# The Debye temperature, elastic constant C13, Young's modulus and Poisson's ratio of crystals that contain iodine from calculation

For 12 crystals that contain iodine, the Debye temperature, elastic constant C13, Young's modulus and Poisson's ratio were computed with UPET using PET-OMat-S. The values are collected in the table below.

| crystal | structure | elastic Debye temperature (K) | C13 (GPa) | Young's modulus (GPa) | Poisson's ratio |
|---|---|---|---|---|---|
| Li2HgI4 | P-42m | 99.4 | 10 | 11.9 | 0.31 |
| Na3CrI6 | P-31c | 110.3 | 8 | 12.7 | 0.33 |
| Na4SrSe2I2 | P4/mmm | 140.1 | 13 | 15.5 | 0.35 |
| La2Ir2I | P6_3/mmc | 172.5 | 17 | 60.1 | 0.32 |
| Ca2SnPI3 | P4/mmm | 203.0 | 14 | 42.6 | 0.28 |
| Li2IBr | P4/mmm | 219.1 | 14 | 34.4 | 0.23 |
| Cu2PI | R-3m | 222.7 | 45 | 53.7 | 0.35 |
| Fe2PI | P-6m2 | 242.7 | 29 | 60.5 | 0.31 |
| Co2IN | P3m1 | 254.1 | 47 | 66.8 | 0.33 |
| Na2CaIN | P4/mmm | 319.4 | 15 | 59.4 | 0.19 |
| NaTiIN | R3m | 321.1 | 23 | 79.3 | 0.28 |
| Ti4P2IBr | P-6m2 | 414.0 | 48 | 140.7 | 0.23 |

Broadly speaking, elastic constant C13 and Young's modulus move together: the crystals whose elastic constant C13 is higher mostly show a higher Young's modulus. A comparison of Cu2PI with La2Ir2I runs the other way. With 45 GPa against 17 GPa, the elastic constant C13 of Cu2PI is higher, while its Young's modulus, 53.7 GPa against 60.1 GPa, is lower.

Splitting the table, one finds a mean elastic constant C13 of 34 GPa among the 4 crystals that contain phosphorus and of 18 GPa among the others. At the upper end of the elastic constant C13 values stands Ti4P2IBr with 48 GPa. The lower end is held by Na3CrI6, with 8 GPa.